### Computed values of effective hole mass, Young's modulus, longitudinal speed of sound and lattice parameter a for crystals with the half-Heusler structure that contain antimony

This table presents the effective hole mass, Young's modulus, longitudinal speed of sound and lattice parameter a of 11 crystals with the half-Heusler structure that contain antimony. The values were computed with PBEsol using VASP.

\begin{tabular}{lrrrr}
\hline
crystal & hole mass (mₑ) & Young's modulus (GPa) & longitudinal speed of sound (km/s) & a (Å) \\
\hline
NbFeSb & 0.929 & 226 & 5.8 & 5.889 \\
LaNiSb & 0.261 & 107 & 4.3 & 6.524 \\
LiZnSb & 0.109 & 72 & 4.1 & 6.304 \\
TiIrSb & 0.576 & 180 & 5.0 & 6.106 \\
TiRhSb & 0.694 & 162 & 5.4 & 6.067 \\
TaFeSb & 0.928 & 246 & 5.2 & 5.888 \\
VFeSb & 1.063 & 172 & 5.7 & 5.722 \\
ZrIrSb & 0.361 & 196 & 5.0 & 6.292 \\
ScPtSb & 0.226 & 153 & 4.6 & 6.313 \\
YPtSb & 0.097 & 137 & 4.3 & 6.529 \\
HfIrSb & 0.298 & 200 & 4.5 & 6.262 \\
\hline
\end{tabular}

A larger lattice parameter a is usually accompanied by a lower Young's modulus in this table. Not every crystal fits. ZrIrSb has a larger lattice parameter a than TiRhSb (6.292 Å against 6.067 Å), but a higher Young's modulus (196 GPa against 162 GPa). The Young's modulus ranges from 72 GPa for LiZnSb to 246 GPa for TaFeSb.